Calculated work function and density of states near the Fermi level of films with (100) faces

Here we look at 9 films with (100) faces. Their work function and density of states near the Fermi level, given in the table, come from calculations with PBEsol carried out in VASP 6.6.1. The calculations were done on structures relaxed beforehand with a separate method, LDA.

```
crystal        crystal structure                     film  work function (eV)  DOS within 0.2 eV of the Fermi level (states/eV per atom)
Hf2Ta3(100)                 C2/m                   20.7 Å                 3.4                                                      1.245
TaW(100)                    Cmmm                   11.1 Å                 4.1                                                      1.068
ZrTiN(100)                Pmn2_1                    4.7 Å                 3.4                                                      1.002
TiGe2(100)                  Fddd                    6.2 Å                 4.1                                                      0.865
WMoSi4(100)                 Cmmm                    4.5 Å                 4.4                                                      0.719
Nb2W3Mo2(100)               C2/m                   14.8 Å                 3.9                                                      0.696
CoGe(100)                   C2/m                   11.3 Å                 4.6                                                      0.688
Nb2AsP(100)                 Imm2                   10.0 Å                 4.6                                                      0.589
CdGeTe2(100)                   –  12 Å, Cd at the surface                 4.6                                                      0.319
```

As a rule, though not without exceptions, a larger work function goes together with a lower density of states near the Fermi level in this table. A case that runs against it is TaW(100), whose work function of 4.1 eV exceeds the 3.9 eV of Nb2W3Mo2(100), while its density of states near the Fermi level of 1.068 states/eV per atom is higher than the value for Nb2W3Mo2(100), 0.696 states/eV per atom.